For 6 crystals of space group P4_2/mnm, the table gives the band gap and minimum optical phonon frequency as calculated with PBEsol in the unnamed code. The column for mean atomic mass comes from the formula alone.

| crystal | band gap (eV) | mean atomic mass (u) | min. optical phonon at Γ (cm⁻¹) |
|---|---|---|---|
| MgO | 3.36 | 20.15 | 103 |
| GaN | 1.87 | 41.87 | 77 |
| MgS | 3.28 | 28.18 | 42 |
| LuPt4P2 | 0.00 | 145.32 | 25 |
| CdSe | 0.66 | 95.69 | 13 |
| VO2 | 0.00 | 27.65 | -245 |

In most cases, a larger band gap goes together with a higher minimum optical phonon frequency. Compare MgS with GaN: MgS has the larger band gap, 3.28 eV against 1.87 eV, while its minimum optical phonon frequency of 42 cm⁻¹ is lower than the 77 cm⁻¹ of GaN. A negative value in this table stands for an imaginary phonon frequency, which means the structure is not stable in this form.